Unnamed-code calculations with r2SCAN gave the formation energies of the 18 crystals that contain nitrogen tabulated below. The formula, not the calculation, gives the mean atomic mass.

```
crystal        structure  mean atomic mass (u)  formation energy (eV/atom)
GaInB6P4N4            Cm                  26.8                      -0.122
ZrTi2VN2            Amm2                  44.3                      -1.261
MgZrN2              P3m1                  35.9                      -1.516
Mg4Si3SnN8           R3m                  25.8                      -0.811
Hf2CN               C2/m                  95.7                      -1.586
Ca3N2               R-3c                  29.6                      -0.936
Zr2NbW3N6           P3m1                  75.9                      -0.733
CuAg2SeC3S2N3         Cm                  41.7                       0.204
TaMo3N4            P-3m1                  65.6                      -0.631
La3ScN             Pm-3m                  95.1                      -0.572
TaRuN             P4/nmm                  98.7                      -0.690
Al2In3N5             R3m                  46.8                      -0.579
Zr2Hf2NbN5           R3m                  70.2                      -1.761
ZrTiNb2N4          I-4m2                  47.6                      -1.512
ScAlN2              P3m1                  25.0                      -1.664
AlGa2InPN3            Pm                  44.3                      -0.441
Ta2ZnCd3N6          C2/m                  70.7                      -0.327
YGa2N3            P2_1/m                  45.1                      -0.739
```

The mean atomic mass shows no clear dependence on the formation energy in these data. The formation energy is highest for CuAg2SeC3S2N3 and lowest for Zr2Hf2NbN5, at 0.204 eV/atom and -1.761 eV/atom.